Calculations with PBEsol in the unnamed plane-wave code yield the density of states near the Fermi level and change in volume per atom of 16 point defects in crystals that contain tungsten, which the table collects.

| crystal | crystal structure | defect | DOS within 0.4 eV of the Fermi level (states/eV per atom) | change in volume (%) |
|---|---|---|---|---|
| ReWO6 | Pmma | 8.33% As | 0.20 | 4.3 |
| Ta2W2CN3 | P3m1 | Se-doped, cell of 32 atoms | 0.28 | 4.0 |
| WB2 | P6_3/mmc | Ga-doped, cell of 48 atoms | 0.28 | 2.6 |
| WSi2 | I4/mmm | 25% Cr | 0.57 | 1.3 |
| W2Si3Ge | Cmmm | Nb-doped, cell of 24 atoms | 0.20 | 0.9 |
| WP2 | Cmc2_1 | Ge-doped, cell of 36 atoms | 0.21 | 0.6 |
| WMo2 | C2/m | Nb-doped, cell of 36 atoms | 0.57 | 0.4 |
| W | bcc | 3.12% Nb | 0.45 | 0.3 |
| TaWC | P3m1 | O-doped, cell of 27 atoms | 0.39 | 0.1 |
| TaWMo | I4mm | Nb-doped, cell of 27 atoms | 0.46 | 0.0 |
| NbW2Mo | Pmmm | 12.5% Ta | 0.46 | 0.0 |
| TiAl2W3C2 | P-3m1 | 8.33% O | 0.49 | 0.0 |
| Nb3W | Pmmm | 4.17% Ta, −0.8% biaxial strain in the (100) plane | 0.98 | −0.1 |
| MgW | Cmmm | Ag-doped, −1% biaxial strain in the (010) plane, cell of 36 atoms | 0.58 | −0.3 |
| W7Mo | P-4m2 | 3.57% Mn | 0.50 | −1.1 |
| ReW6 | C2/m | 8.33% V | 0.62 | −1.2 |

In most cases, where the change in volume per atom is larger, the density of states near the Fermi level is lower. Compare WSi2 with 25% Cr and O-doped TaWC: the first has the larger change in volume per atom, 1.3 % against 0.1 %, but its density of states near the Fermi level is higher, 0.57 states/eV per atom against 0.39 states/eV per atom. Nb-doped WMo2 and Nb-doped TaWMo form a second exception: Nb-doped WMo2 has the larger change in volume per atom (0.4 % against 0.0 %), yet its density of states near the Fermi level is higher (0.57 states/eV per atom against 0.46 states/eV per atom).